All values in the following table come from PBE calculations in CP2K 2026.2 and give the work function and surface energy of 17 films with (110) faces.

| crystal | crystal structure | film | work function (eV) | surface energy (J/m²) |
|---|---|---|---|---|
| Pt(110) | fcc | 8.4 Å | 5.433 | 1.99 |
| GaIr(110) | CsCl type | 10.8 Å | 4.986 | 1.08 |
| AlFe3(110) | Fm-3m | 8.1 Å | 4.726 | 2.07 |
| TiNbRu2(110) | Heusler | 6.6 Å | 4.614 | 2.18 |
| Al3InCu2(110) | Fmm2 | 6.5 Å | 4.513 | 0.86 |
| NiCu2(110) | C2/m | 7.4 Å | 4.484 | 1.77 |
| CoNiSi2(110) | Pmc2_1 | 8.2 Å | 4.428 | 1.81 |
| VB(110) | rock salt | 10.6 Å | 4.301 | 3.98 |
| AuSn4(110) | Ccce | 5.8 Å | 4.286 | 0.34 |
| PbS(110) | rock salt | 10.6 Å | 4.249 | 0.50 |
| HfTaSi(110) | Fmmm | 4.5 Å | 4.122 | 2.23 |
| ScInN2(110) | P4/mmm | 4.6 Å | 3.920 | 0.86 |
| LiAl(110) | Fd-3m | 4.5 Å | 3.820 | 0.72 |
| ZrTaC2(110) | P4/mmm | 4.6 Å | 3.276 | 1.68 |
| Nb4V2C3(110) | C2/m | 12.0 Å | 3.125 | 2.94 |
| SrMg(110) | CsCl type | 14.8 Å | 2.740 | 0.49 |
| Hf2TiN3(110) | I4/mmm | 8.9 Å | 2.265 | 1.60 |

We could not find any clear connection between the work function and the surface energy in these crystals.